Table of lattice parameter c and density for crystals of space group P-42m

The following table holds calculated lattice parameter c and density for 8 crystals of space group P-42m. We run all calculations with SCAN in VASP.

\begin{tabular}{lrr}
\hline
crystal & c (Å) & density (g/cm³) \\
\hline
Si6GeSn & 5.608 & 3.401 \\
HfSn3O8 & 5.320 & 8.216 \\
Mg4Te2SeS & 6.087 & 3.370 \\
Si5Sn2C & 5.561 & 4.028 \\
GeSnPb6 & 6.746 & 7.888 \\
ScGaB2N4 & 4.457 & 4.447 \\
Si5Sn2Pb & 5.870 & 4.766 \\
Si5GeSn2 & 5.764 & 3.967 \\
\hline
\end{tabular}

For density, the values run between 3.370 g/cm³ for Mg4Te2SeS and 8.216 g/cm³ for HfSn3O8. Across the table, density and lattice parameter c vary without a clear pattern between them.